The table below gives band gaps for 19 crystals that contain oxygen, calculated with revTPSS using VASP. The crystal structures were relaxed beforehand with a different method, PBEsol. The mean atomic mass in the table is not a result of the calculations. It follows directly from the formula.

```json
[
  {"crystal": "AlBO3", "structure": "R-3c", "band gap (eV)": 6.0, "mean atomic mass (u)": 17.16},
  {"crystal": "CaMgSi2O6", "structure": "R-3", "band gap (eV)": 5.6, "mean atomic mass (u)": 21.65},
  {"crystal": "Al2AsPO8", "structure": "I-4", "band gap (eV)": 5.0, "mean atomic mass (u)": 23.99},
  {"crystal": "Na2FeO3", "structure": "Cmc2_1", "band gap (eV)": 0.5, "mean atomic mass (u)": 24.97},
  {"crystal": "ZrSi3O8", "structure": "P3m1", "band gap (eV)": 4.9, "mean atomic mass (u)": 25.29},
  {"crystal": "Si3SnO8", "structure": "C2", "band gap (eV)": 3.8, "mean atomic mass (u)": 27.58},
  {"crystal": "MgZnO2", "structure": "R3m", "band gap (eV)": 1.4, "mean atomic mass (u)": 30.42},
  {"crystal": "Ga2SiGeO7", "structure": "Cm", "band gap (eV)": 2.9, "mean atomic mass (u)": 32.01},
  {"crystal": "SrCaTiSnO6", "structure": "P4mm", "band gap (eV)": 1.9, "mean atomic mass (u)": 39.03},
  {"crystal": "ZnO", "structure": "zinc blende", "band gap (eV)": 0.6, "mean atomic mass (u)": 40.69},
  {"crystal": "Si2As2O", "structure": "Cmc2_1", "band gap (eV)": 1.1, "mean atomic mass (u)": 44.40},
  {"crystal": "HfGe2SnO8", "structure": "P2/m", "band gap (eV)": 1.6, "mean atomic mass (u)": 47.54},
  {"crystal": "HfSn3O8", "structure": "Pmmm", "band gap (eV)": 1.8, "mean atomic mass (u)": 55.22},
  {"crystal": "AlBiO3", "structure": "R-3", "band gap (eV)": 3.1, "mean atomic mass (u)": 56.79},
  {"crystal": "MgCd3Sn2O6", "structure": "P3m1", "band gap (eV)": 0.0, "mean atomic mass (u)": 57.91},
  {"crystal": "CaZr3Pb2O9", "structure": "P4mm", "band gap (eV)": 2.6, "mean atomic mass (u)": 58.14},
  {"crystal": "Ba2CaOsO6", "structure": "Fm-3m", "band gap (eV)": 0.0, "mean atomic mass (u)": 60.10},
  {"crystal": "Zr3O", "structure": "P6_322", "band gap (eV)": 0.0, "mean atomic mass (u)": 72.42},
  {"crystal": "TiTaPb2O6", "structure": "Fm-3m", "band gap (eV)": 0.0, "mean atomic mass (u)": 73.92}
]
```

On average, the band gap is 4.7 eV for the 3 crystals that contain aluminium, and 1.8 eV for the rest. Across the table, a larger band gap tends to go with a lower mean atomic mass. AlBiO3 and Na2FeO3 are an example where the tendency fails: the band gap of AlBiO3 is larger (3.1 eV against 0.5 eV), and still its mean atomic mass, 56.79 u, is higher than the 24.97 u found for Na2FeO3.